## Crystals with the cubic perovskite structure: lattice parameter a and density from calculation

Using VASP at the r2SCAN level, the lattice parameter a and density were worked out for 12 crystals with the cubic perovskite structure, as the table shows. No calculation was needed for the mean atomic mass, which followed from each formula.

```
crystal,a (Å),mean atomic mass (u),density (g/cm³)
CsCaBr3,5.712,83,3.68
SnPbO3,4.066,75,9.23
RbHgF3,4.552,69,6.04
GaBiO3,3.861,65,9.43
BaSnO3,4.136,61,7.14
MgAuF3,3.925,56,7.64
BeHgF3,3.762,53,8.32
BaCuF3,4.212,52,5.73
AgMoO3,3.891,50,7.10
KNbS3,4.855,46,3.31
KPdF3,4.238,41,4.42
CsZnH3,4.093,40,4.88
```

Where the lattice parameter a was larger, the density was usually lower. Not every pair followed this tendency. SnPbO3 had the larger lattice parameter a (4.066 Å against 3.891 Å for AgMoO3), yet its density was higher: 9.23 g/cm³ against 7.10 g/cm³. A similar departure appeared when RbHgF3 was set beside CsZnH3. Although the lattice parameter a of RbHgF3 was larger, at 4.552 Å to 4.093 Å, its density was higher, at 6.04 g/cm³ against 4.88 g/cm³. The lattice parameter a ranged from 3.762 Å for BeHgF3 to 5.712 Å for CsCaBr3. Similar lattice parameters a did not mean similar densities: SnPbO3 and CsZnH3 had 4.066 Å and 4.093 Å, but 9.23 g/cm³ and 4.88 g/cm³.